I ran r2SCAN calculations in the unnamed code for 6 crystals that contain carbon, and the table gives their electronic permittivity and birefringence. The crystal structures used here had been relaxed beforehand with PBEsol. Mean atomic masses are taken from the formulas and are not calculated results.

| crystal | mean atomic mass (u) | electronic relative permittivity | birefringence, extraordinary less ordinary index |
|---|---|---|---|
| SiC (zinc blende) | 20.0 | 6.52 | 0.0000 |
| SiC (wurtzite) | 20.0 | 6.58 | 0.0660 |
| In2C3N6 (R-3c) | 31.8 | 3.83 | 0.5824 |
| SiC (P6_3mc) | 20.0 | 6.59 | 0.0504 |
| GaInC3N6 (R3c) | 27.7 | 4.02 | 0.6252 |
| SiC (R3m) | 20.0 | 6.61 | 0.0427 |

The electronic permittivity is highest for SiC (R3m) (6.61) and lowest for In2C3N6 (3.83). Crystals with a higher electronic permittivity mostly have a lower mean atomic mass.